Calculations with SevenNet-l3i5 in SevenNet 0.13.0 gave the shear modulus and bulk modulus for 12 crystals of four elements, which are tabulated below. The mean atomic mass was not a result of the calculations but followed from the chemical formula.

| crystal | mean atomic mass (u) | shear modulus (GPa) | bulk modulus (GPa) |
|---|---|---|---|
| HfNbPb2O6 (I4/m) | 78.2 | 49 | 155 |
| La2AlGaO6 (R-3) | 47.1 | 79 | 174 |
| WMoSi3Ge (Amm2) | 72.8 | 93 | 214 |
| Na2LiRh3O6 (C2/m) | 38.1 | 48 | 131 |
| Na4SiGeO6 (Cm) | 24.1 | 30 | 58 |
| Nb2NiPtSi2 (P2_1/m) | 82.6 | 68 | 203 |
| MgZnSi2O6 (R3) | 24.2 | 92 | 186 |
| ZrHf3V2Re6 (P3m1) | 153.8 | 10 | 232 |
| Ba3Zr2HfO9 (Cmmm) | 61.1 | 91 | 151 |
| AlGa5AsN5 (Cm) | 43.4 | 61 | 132 |
| Y2ScAlO6 (R-3) | 34.6 | 68 | 141 |
| Ba3SrZr4O12 (Pm) | 52.8 | 78 | 142 |

- Crystals with a higher mean atomic mass mostly showed a higher bulk modulus as well.
- The tendency did not hold for Ba3SrZr4O12 compared with MgZnSi2O6: with a higher mean atomic mass (52.8 u against 24.2 u), Ba3SrZr4O12 had a lower bulk modulus, 142 GPa against 186 GPa.
- The calculations placed ZrHf3V2Re6 at the top of the range in bulk modulus, with 232 GPa, and Na4SiGeO6 at the bottom, with 58 GPa.

Whether every crystal considered here can be synthesised was not addressed by these calculations, and some of them are known only in theory.